For this numerical experiment the maximum atomic spin moments of 10 crystals that contain gallium were calculated with r2SCAN, using VASP 6.6.1, and the results are collected in the following table. The geometries entering the calculations had been obtained earlier by relaxation with PBE+U. No calculation was needed for the mean atomic mass, which is obtained directly from the chemical formula.

```
crystal,structure,mean atomic mass (u),max. spin moment of an atom (μB)
MnGaF5,Cmcm,31.4,4.6
GaNi2PO6,Cmcm,31.4,1.7
MnGaNiO4,Imma,35.3,4.1
Li2GaNi3O6,C2,29.6,1.6
Ga3CoO6,R3,36.4,0.0
Ba2VGaO5,Ima2,52.8,1.8
GaFeF5,Cmcm,31.5,3.7
Ba3MnGaO6,R-3c,57.5,3.9
CsGaNiF6,Imma,41.7,1.8
Ga7NiBi4O18,P2,55.7,0.9
```

The calculated maximum atomic spin moment reaches its largest value for MnGaF5, namely 4.6 μB, and its smallest for Ga3CoO6, namely 0.0 μB. In the present set, the maximum atomic spin moment varies without any clear dependence on the mean atomic mass. Splitting the table into the 3 crystals that contain manganese and the rest, we obtain mean maximum atomic spin moment values of 4.2 μB and 1.6 μB, respectively. For GaNi2PO6 the mean atomic mass is 31.4 u and for GaFeF5 it is 31.5 u, so the two hardly differ, yet the maximum atomic spin moment amounts to 1.7 μB in the first case and 3.7 μB in the second.